# Density of states near the Fermi level and maximum atomic spin moment for a set of crystals that contain cobalt

We start with a table of 16 crystals that contain cobalt. Its columns show the density of states near the Fermi level and maximum atomic spin moment, each calculated with VASP 6.6.1 at the r2SCAN level.

\begin{tabular}{lrr}
\hline
crystal & DOS within 0.2 eV of the Fermi level (states/eV per atom) & max. spin moment of an atom (μB) \\
\hline
MnCoNi3Pd3 (P-4m2) & 0.69 & 4.02 \\
Fe2CoNi3Pt2 (Pmmm) & 0.41 & 3.26 \\
FeCo2Pd (I4/mmm) & 0.72 & 3.04 \\
CdCoO2 (P4/nmm) & 0.41 & 2.67 \\
CoCl3 (ReO3 type) & 1.64 & 2.67 \\
Co4NiCu2Pt (P2/m) & 0.83 & 2.02 \\
Co2NiSn (F-43m) & 1.32 & 1.84 \\
LuInCo2 (Pmma) & 0.64 & 1.82 \\
CoC (Pnma) & 0.67 & 1.82 \\
AlCo2Ru (Heusler) & 0.29 & 1.70 \\
CoNi2Mo (F-43m) & 0.84 & 1.64 \\
CoNiMo2 (P3m1) & 0.92 & 1.58 \\
CoH (rock salt) & 0.44 & 1.49 \\
CoPdGe (P4/nmm) & 0.59 & 1.05 \\
AlCo (P2\_13) & 0.82 & 0.78 \\
CoMoSi (half-Heusler) & 1.02 & 0.49 \\
\hline
\end{tabular}

Knowing the maximum atomic spin moment of a crystal in this table tells us little about its density of states near the Fermi level. If we pick out the 3 crystals that contain molybdenum, their average maximum atomic spin moment is 1.24 μB. For the others, it is 2.17 μB. Co2NiSn and CoC have nearly the same maximum atomic spin moment (1.84 μB and 1.82 μB), but their density of states near the Fermi level differs clearly: 1.32 states/eV per atom against 0.67 states/eV per atom.